Net spin moments per atom of crystals of space group P3m1

Calculations with rev-vdW-DF2 in VASP give the net spin moments per atom shown here. The set holds 10 crystals of space group P3m1. One column is different. The mean atomic mass comes from the formula, not from the calculations.

| crystal | mean atomic mass (u) | net moment per atom (μB) |
|---|---|---|
| HfReTe4 | 146 | 0.16 |
| Zr2HfVTe8 | 119 | 0.11 |
| V4Te5Se3 | 90 | 0.29 |
| Zr2HfVSe8 | 87 | 0.09 |
| VPtSe3S | 86 | 0.20 |
| Zr2HfVS8 | 56 | 0.08 |
| ZrVSnS6 | 50 | 0.11 |
| Zr2HfVO8 | 45 | 0.08 |
| TiSi2SnC2 | 41 | 0.04 |
| VSi3C4 | 23 | 0.06 |

Mean atomic mass and net spin moment per atom tend to move together. Where the mean atomic mass is higher, the net spin moment per atom is mostly larger. Zr2HfVTe8 goes against this. Its mean atomic mass is higher than that of VPtSe3S, 119 u against 86 u. Yet its net spin moment per atom is smaller: 0.11 μB against 0.20 μB.

Keep in mind one limit. These calculations cannot tell whether every crystal here can be made. Some of them exist only on paper.